Calculated outward shift of the neighbours, maximum shift of a host atom and maximum atomic spin moment for chromium vacancies

We report the outward shift of the neighbours, maximum shift of a host atom and maximum atomic spin moment of 9 chromium vacancies. Each value was calculated with PBEsol, as implemented in Quantum ESPRESSO 7.5.

| crystal | crystal structure | defect | mean outward shift of neighbours (Å) | max. shift of a host atom (Å) | max. spin moment of an atom (μB) |
|---|---|---|---|---|---|
| CrAlFe2 | Heusler | Cr vacancy, cell of 31 atoms | 0.065 | 0.1 | 0.0 |
| CrMoN2 | P6_3/mmc | Cr vacancy, cell of 31 atoms | 0.042 | 0.1 | 0.8 |
| Cr2CdSe4 | spinel | Cr vacancy, cell of 27 atoms | 0.072 | 0.1 | 2.8 |
| Cr3Ge | Pm-3n | Cr vacancy, cell of 31 atoms | −0.018 | 0.1 | 0.6 |
| Cr2O3 | R-3c | Cr vacancy, cell of 39 atoms | 0.098 | 0.1 | 2.2 |
| CrFeO3 | R-3 | Cr vacancy, cell of 39 atoms | 0.178 | 0.2 | 3.5 |
| CrO2 | P4_2/mnm | Cr vacancy, cell of 23 atoms | 0.173 | 0.2 | 1.5 |
| Na3Cr3GeO8 | P2/m | Cr vacancy (site 2 of 2), cell of 29 atoms | 0.179 | 0.2 | 2.2 |
| Cr2CoO4 | spinel | Cr vacancy, cell of 27 atoms | 0.198 | 0.2 | 2.3 |

The maximum shift of a host atom mostly increases together with the outward shift of the neighbours. For the 5 crystals that contain oxygen, the mean outward shift of the neighbours is 0.165 Å. The remaining crystals average 0.040 Å. Of the crystals in the table, the Cr vacancy in Cr2CoO4 has the largest outward shift of the neighbours (0.198 Å) and the Cr vacancy in Cr3Ge the smallest outward shift of the neighbours (−0.018 Å).